For 6 point defects in crystals that contain indium, the defect formation energy, outward shift of the neighbours, gap between filled and empty levels and maximum shift of a host atom were calculated in VASP 6.6.1 at the PBE level and are listed below.

```
crystal,crystal structure,defect,defect formation energy (eV),mean outward shift of neighbours (Å),gap between filled and empty levels (eV),max. shift of a host atom (Å)
ScInN2,R-3m,"Sc-on-In antisite, cell of 28 atoms",-4.4,-0.1,1.7,0.06
AlInCdTe4,I-4,"Al-on-In antisite, cell of 35 atoms",-0.3,-0.2,1.3,0.18
ZnIn6GeN8,P3m1,"N vacancy (site 3 of 4), cell of 31 atoms",0.7,0.0,0.0,0.25
ScGaInN3,P3m1,"In-on-Ga antisite, cell of 24 atoms",0.8,0.1,0.9,0.15
AlGaIn2P4,R3m,"P vacancy (next to 1 Ga and 3 In), cell of 31 atoms",2.2,-0.1,0.0,0.26
Ga3In5N8,P-4,"In vacancy (site 4 of 4), cell of 31 atoms",5.4,0.2,0.0,0.17
```

Mean gap between filled and empty levels: 0.3 eV for the 3 crystals that contain gallium, 1.0 eV for all others. Defect formation energy and gap between filled and empty levels tend to move in opposite directions here, with some exceptions. One exception: the In-on-Ga antisite in ScGaInN3 has the higher defect formation energy (0.8 eV against 0.7 eV for the N vacancy in ZnIn6GeN8), yet its gap between filled and empty levels (0.9 eV) is larger than that of the N vacancy in ZnIn6GeN8 (0.0 eV).

Defect energies here are for neutral defects, with atoms exchanged with the pure elements.